### Computed electron affinity and ionisation energy of selected films with (110) faces

For 8 films with (110) faces, the electron affinity and ionisation energy were calculated with rev-vdW-DF2 using CP2K, and the results are given below. All structures used here had first been relaxed with PBE.

| crystal | crystal structure | film | electron affinity (eV) | ionisation energy (eV) |
|---|---|---|---|---|
| ReMoTe2S2(110) | Imm2 | 10.2 Å | 4.533 | 4.7 |
| TiPtSi(110) | half-Heusler | 10.4 Å | 4.217 | 4.4 |
| TaAgS3(110) | Cmcm | 13.2 Å | 5.605 | 5.7 |
| GaCuSe2(110) | I-42d | 6.0 Å | 4.553 | 5.4 |
| SiSnC2(110) | I-42d | 10.1 Å | 4.898 | 5.4 |
| Si2Sn(110) | Imma | 7.7 Å, H-capped | 3.319 | 4.9 |
| GaSb(110) | zinc blende | 13.2 Å | 4.250 | 4.6 |
| AgGaS2(110) | I-42d | 8.2 Å | 4.620 | 6.1 |

The ionisation energy of AgGaS2(110), 6.1 eV, is the highest value in the table, and that of TiPtSi(110), 4.4 eV, is the lowest. The ionisation energy and the electron affinity tend to rise together: a higher ionisation energy usually goes with a larger electron affinity. Si2Sn(110) and GaSb(110) break the pattern. The ionisation energy is 4.9 eV for Si2Sn(110) and 4.6 eV for GaSb(110), yet the electron affinity of Si2Sn(110), 3.319 eV, is smaller than the 4.250 eV of GaSb(110).